Using PBEsol in Quantum ESPRESSO, we calculate the formation energy and minimum direct gap for each of 7 crystals of space group P1. The table shows the values.

| crystal | formation energy (eV/atom) | minimum direct gap (eV) |
|---|---|---|
| Al12BiSb2As3P6 | −0.3510 | 0.61 |
| La3Y3TaNbS14 | −1.7591 | 1.00 |
| PtSi3P2 | −0.4628 | 1.17 |
| K2Li8NbSbO10 | −2.0645 | 3.62 |
| ZrHf3O8 | −3.6069 | 3.95 |
| K2Li8TaNbO10 | −2.3134 | 4.12 |
| La2YScBe4O10 | −3.1621 | 4.27 |

We see minimum direct gap and formation energy move in opposite directions in most rows: a crystal with a larger minimum direct gap usually has a lower formation energy. The tendency does not hold for PtSi3P2 and La3Y3TaNbS14. Although PtSi3P2 has the larger minimum direct gap of the two, 1.17 eV against 1.00 eV, its formation energy of −0.4628 eV/atom is higher than the −1.7591 eV/atom of La3Y3TaNbS14.